# Films with (110) faces that contain sulfur: minimum direct gap, surface energy, mean nearest-neighbour distance and electron affinity

Below are minimum direct gap, surface energy, mean nearest-neighbour distance and electron affinity of 17 films with (110) faces that contain sulfur, all computed with PBEsol in GPAW.

```
crystal       crystal structure    film  minimum direct gap (eV)  surface energy (J/m²)  mean nearest-neighbour distance (Å)  electron affinity (eV)
Pb2TeS(110)              P4/mmm  12.6 Å                     0.47                  0.127                                2.882                    4.01
HgS(110)            zinc blende  16.6 Å                     0.28                  0.252                                2.506                    5.26
GeSnSeS(110)             Pmc2_1   8.8 Å                     1.04                  0.316                                2.486                    4.00
PbSnS2(110)              P4/mmm   8.8 Å                     0.21                  0.319                                2.799                    3.65
NaBS2(110)               P2_1/c   8.5 Å                     2.05                  0.334                                1.999                    3.06
TiSnS4(110)                Imma  12.5 Å                     0.52                  0.334                                2.396                    5.58
SnSeS(110)               I4_1md   5.3 Å                     1.13                  0.338                                2.514                    4.72
Sn2SeS3(110)               Imm2  10.5 Å                     0.66                  0.354                                2.547                    5.22
Cd3SeS2(110)             Cmc2_1  18.8 Å                     1.29                  0.358                                2.515                    4.61
InAgS2(110)               I-42d   8.2 Å                     1.21                  0.417                                2.431                    4.63
HfSnS4(110)                Imma  10.3 Å                     1.14                  0.428                                2.447                    5.09
Zn2CdS3(110)             Cmc2_1  11.7 Å                     2.11                  0.453                                2.318                    3.93
ZnS(110)            zinc blende   5.7 Å                     2.46                  0.573                                2.268                    3.70
Li2S(110)          antifluorite   6.1 Å                     3.26                  0.582                                2.406                    2.20
GeS2(110)                 I-42d  13.8 Å                     1.97                  0.604                                2.195                    4.67
AlCuS2(110)               I-42d   7.4 Å                     1.96                  0.615                                2.222                    3.90
LaSO(110)                  Cmce  13.4 Å                     1.76                  0.970                                2.229                    1.79
```

A larger mean nearest-neighbour distance tends to go with a smaller minimum direct gap. Against this tendency, the mean nearest-neighbour distance of Cd3SeS2(110) exceeds that of TiSnS4(110) (2.515 Å against 2.396 Å), while its minimum direct gap is larger: 1.29 eV against 0.52 eV. Li2S(110) likewise runs against the trend. Its mean nearest-neighbour distance of 2.406 Å is larger than the 2.222 Å of AlCuS2(110), while its minimum direct gap of 3.26 eV is larger than the 1.96 eV of AlCuS2(110).